Computed band gap and ionisation energy for a set of films that contain gallium

Using PBE as implemented in the unnamed plane-wave code, we computed the band gap and ionisation energy of 13 films that contain gallium, and the table shows them side by side.

| crystal | crystal structure | film | band gap (eV) | ionisation energy (eV) |
|---|---|---|---|---|
| GaSb(110) | – | 11 Å, Sb at the surface | 0.43 | 4.50 |
| Ga3Sb2P(010) | Imm2 | 12.7 Å | 0.24 | 4.51 |
| ScAl3Ga2N6(010) | C2/m | 13.4 Å | 0.44 | 4.90 |
| AlGaInAs3(010) | – | 10 Å, As at the surface | 0.81 | 4.95 |
| GaInAs2(11-20) | P3m1 | 10.5 Å | 0.82 | 4.99 |
| Ga5As4P(11-20) | R3m | 8.1 Å | 1.12 | 5.03 |
| GaAs(110) | zinc blende | 4.1 Å | 1.51 | 5.22 |
| Al2GaIn2P5(11-20) | R3m | 8.0 Å | 1.43 | 5.48 |
| AlGa5N6(10-10) | P31m | 4.8 Å | 1.30 | 5.54 |
| AlGaIn2P4(010) | Cm | 4.0 Å | 1.97 | 5.61 |
| GaAlP2(11-20) | P3m1 | 7.8 Å | 1.79 | 5.71 |
| InGaZnO4(11-20) | R3m | 5.0 Å | 1.12 | 5.86 |
| AlGaO3(100) | C2/m | 17.9 Å | 3.09 | 7.07 |

Sorting the table by band gap reveals a broad trend: crystals with a larger band gap mostly have a higher ionisation energy too. The rule does not hold for every pair. GaAs(110) has a larger band gap than InGaZnO4(11-20) (1.51 eV against 1.12 eV), yet a lower ionisation energy (5.22 eV against 5.86 eV).